**Change in volume per atom, density of states near the Fermi level and distance to the site's neighbours of point defects in crystals that contain oxygen**

For 9 point defects in crystals that contain oxygen, the change in volume per atom, density of states near the Fermi level and distance to the site's neighbours were calculated with r2SCAN in VASP 6.6.1 and are given in the table.

```
crystal	crystal structure	defect	change in volume (%)	DOS within 0.4 eV of the Fermi level (states/eV per atom)	mean distance to neighbours (Å)
LaTi2BiO6	R32	Cl-doped, cell of 30 atoms	5.62	0.44	2.5262
CdO	rock salt	25% In	2.19	0.12	2.3794
Zn2CdCuO4	P3m1	6.25% F	0.92	0.23	2.2496
RuO2	rutile	12.5% Zr	3.07	0.59	2.0761
TiO	Pm-3m	N-doped, cell of 24 atoms	0.32	0.65	1.9878
WO2	rutile	12.5% N	1.22	0.33	1.9370
IrO2	P4_2/mnm	N-doped, cell of 24 atoms	-0.01	0.45	1.9265
CrO2	P4_2/mnm	Al-doped, cell of 24 atoms	-1.04	0.28	1.8887
SrRuO3	I4/mcm	4.17% N	0.02	0.27	1.7818
```

Crystals with a larger distance to the site's neighbours mostly have a larger change in volume per atom as well. The tendency fails for CdO with 25% In and RuO2 with 12.5% Zr. Although CdO with 25% In has the larger distance to the site's neighbours (2.3794 Å against 2.0761 Å), its change in volume per atom is smaller (2.19 % against 3.07 %). The largest distance to the site's neighbours in the table belongs to Cl-doped LaTi2BiO6 (2.5262 Å), the smallest to SrRuO3 with 4.17% N (1.7818 Å).